For 7 crystals of three elements we have calculated the formation energy, volume per atom and effective electron mass with PBE, using Quantum ESPRESSO, and the results are collected in the following table.

| crystal | structure | formation energy (eV/atom) | volume per atom (Å³) | electron mass (mₑ) |
|---|---|---|---|---|
| CsClO4 | F-43m | −0.65 | 22.2 | 0.574 |
| NbCuO3 | R-3c | −1.88 | 11.3 | 0.524 |
| SnPb2Se4 | Ama2 | −0.43 | 31.0 | 0.477 |
| Si5SnC6 | P31m | −0.06 | 11.3 | 0.398 |
| Al4AsP3 | P-43m | −0.59 | 21.5 | 0.303 |
| Si9SnC2 | P3 | 0.12 | 17.4 | 0.293 |
| Pb5Te4S | I4/mmm | −0.41 | 33.8 | 0.190 |

On the whole, crystals with a higher formation energy tend to have a smaller effective electron mass, although the trend is not without exceptions. The tendency does not hold for CsClO4 and NbCuO3. With a higher formation energy (−0.65 eV/atom against −1.88 eV/atom), CsClO4 still has a larger effective electron mass (0.574 mₑ against 0.524 mₑ).